Calculations with revTPSS in VASP 6.6.1 give the band gap, density, lattice parameter c and effective electron mass listed below for 6 crystals of space group R-3.

```json
[
  {"crystal": "LaScB2S6", "band gap (eV)": 2.09, "density (g/cm³)": 3.0, "c (Å)": 20.219, "electron mass (mₑ)": 1.04},
  {"crystal": "Li2TaVO6", "band gap (eV)": 1.45, "density (g/cm³)": 5.7, "c (Å)": 13.565, "electron mass (mₑ)": 0.63},
  {"crystal": "Li2TaSbO6", "band gap (eV)": 3.17, "density (g/cm³)": 6.4, "c (Å)": 13.708, "electron mass (mₑ)": 0.64},
  {"crystal": "YScB2S6", "band gap (eV)": 1.83, "density (g/cm³)": 2.8, "c (Å)": 19.339, "electron mass (mₑ)": 0.94},
  {"crystal": "Li2TaNbO6", "band gap (eV)": 2.76, "density (g/cm³)": 5.9, "c (Å)": 13.855, "electron mass (mₑ)": 0.63},
  {"crystal": "Li2TaAsO6", "band gap (eV)": 2.86, "density (g/cm³)": 6.2, "c (Å)": 13.334, "electron mass (mₑ)": 0.67}
]
```

Of all crystals listed, Li2TaSbO6 has the highest density (6.4 g/cm³), while YScB2S6 has the lowest (2.8 g/cm³). The band gap broadly follows the density: where the density is higher, the band gap is mostly larger too. One exception concerns Li2TaVO6 and LaScB2S6. The density is higher for Li2TaVO6 (5.7 g/cm³) than for LaScB2S6 (3.0 g/cm³), while the band gap of Li2TaVO6, at 1.45 eV, is smaller than that of LaScB2S6, at 2.09 eV.